## Effective electron mass and effective hole mass for crystals of three elements

This table collects calculated effective electron mass and effective hole mass for 6 crystals of three elements, obtained with optB86b-vdW as implemented in VASP 6.6.1. The crystal structures were relaxed with rVV10 before these calculations. The column of mean atomic mass derives from the chemical formula rather than from the calculations.

| crystal | structure | electron mass (mₑ) | hole mass (mₑ) | mean atomic mass (u) |
|---|---|---|---|---|
| Ge3Sn5O8 | P4mm | 0.306 | 2.6 | 58.71 |
| AlB3P4 | Amm2 | 0.312 | 0.5 | 22.91 |
| GeSnS4 | P-3m1 | 0.407 | 0.6 | 53.26 |
| Sc2Ge2Te5 | P-3m1 | 0.530 | 0.8 | 97.02 |
| BiTeS2 | C2 | 0.334 | 0.5 | 100.17 |
| PTeS2 | P1 | 0.369 | 1.0 | 55.67 |

Sorting the entries by effective electron mass gives no recognizable pattern in the mean atomic mass. With almost equal effective electron mass, 0.306 mₑ for Ge3Sn5O8 and 0.312 mₑ for AlB3P4, the two differ clearly in mean atomic mass: 58.71 u against 22.91 u. For effective electron mass, the extremes are Sc2Ge2Te5 with 0.530 mₑ and Ge3Sn5O8 with 0.306 mₑ. A mean effective electron mass of 0.414 mₑ holds for the 3 crystals that contain germanium, against 0.338 mₑ for all others.